Crystals that contain lanthanum, computed minimum direct gaps

The table below lists the minimum direct gaps of 7 crystals that contain lanthanum, calculated with rev-vdW-DF2 in CP2K. The crystal structures were relaxed beforehand with r2SCAN. Unlike the other columns, the mean atomic mass is not obtained from the calculations but from the composition.

<table>
<tr><th>crystal</th><th>structure</th><th>mean atomic mass (u)</th><th>minimum direct gap (eV)</th></tr>
<tr><td>LaNbO4</td><td>I4_1/a</td><td>49.30</td><td>4.20</td></tr>
<tr><td>LaYAl2O6</td><td>Imm2</td><td>37.78</td><td>4.09</td></tr>
<tr><td>LaLuAl2O6</td><td>P-3m1</td><td>46.38</td><td>3.73</td></tr>
<tr><td>NaLaZr2O6</td><td>Pmma</td><td>44.03</td><td>3.61</td></tr>
<tr><td>La2HfPbO6</td><td>R-3</td><td>75.95</td><td>2.63</td></tr>
<tr><td>NaLaTi2O6</td><td>P4/mmm</td><td>35.36</td><td>2.16</td></tr>
<tr><td>LaHfNO2</td><td>Pmma</td><td>72.68</td><td>1.20</td></tr>
</table>

Of the crystals in the table, LaNbO4 has the largest minimum direct gap (4.20 eV) and LaHfNO2 the smallest (1.20 eV). Comparing the mean atomic mass with the minimum direct gap across the table reveals no clear pattern.

The calculations say nothing about whether all of these crystals can be made. Some of them have not been made and exist only as proposals.